Gap between filled and empty levels, change in volume per atom and maximum atomic spin moment of point defects in crystals that contain silicon

I calculated the gap between filled and empty levels, change in volume per atom and maximum atomic spin moment of 13 point defects in crystals that contain silicon with HISS in the unnamed plane-wave code, and the table below lists the results.

| crystal | crystal structure | defect | gap between filled and empty levels (eV) | change in volume (%) | max. spin moment of an atom (μB) |
|---|---|---|---|---|---|
| Si3N4 | P6_3/m | Mn-doped, cell of 42 atoms | 2.45 | 1.0 | 2.57 |
| Mg2SiO4 | P-3m1 | Ga-doped, cell of 42 atoms | 1.00 | 1.3 | 0.31 |
| BaSi2 | Pnma | Mn-doped, cell of 24 atoms | 0.68 | 0.3 | 4.49 |
| BeAg2SiS4 | I-4 | Sb-doped, cell of 40 atoms | 0.96 | 2.7 | 0.14 |
| SiC | P6_3mc | 4.17% Mo | 1.54 | 1.6 | 1.17 |
| SiO2 | C2/c | 4.17% Br | 3.36 | 6.0 | 0.14 |
| CaSiO3 | cubic perovskite | Bi-doped, cell of 40 atoms | 1.32 | 8.9 | 0.26 |
| HfSiO4 | I4_1/amd | 12.5% V | 4.66 | -1.6 | 0.95 |
| Y2Si2O7 | P2_1/m | Bi-doped, cell of 44 atoms | 2.42 | 2.0 | 0.24 |
| CdSiSnO5 | C2/c | Al-doped, cell of 32 atoms | 2.07 | 1.2 | 0.43 |
| MgSiO3 | Cmcm | B-doped, cell of 60 atoms | 3.17 | 1.4 | 0.72 |
| Si | Cmcm | Mo-doped, cell of 36 atoms | 0.99 | 1.3 | 1.66 |
| CdSiP2 | I-42d | Fe-doped, cell of 40 atoms | 2.15 | -0.8 | 3.57 |

Averaged over the 7 crystals that contain oxygen, the maximum atomic spin moment is 0.44 μB. For the rest it is 2.27 μB. As a rule, a larger maximum atomic spin moment goes with a smaller change in volume per atom in this table. An exception I find is Mn-doped Si3N4, whose maximum atomic spin moment (2.57 μB) is larger than that of HfSiO4 with 12.5% V (0.95 μB) while its change in volume per atom (1.0 %) is larger than that of HfSiO4 with 12.5% V (-1.6 %).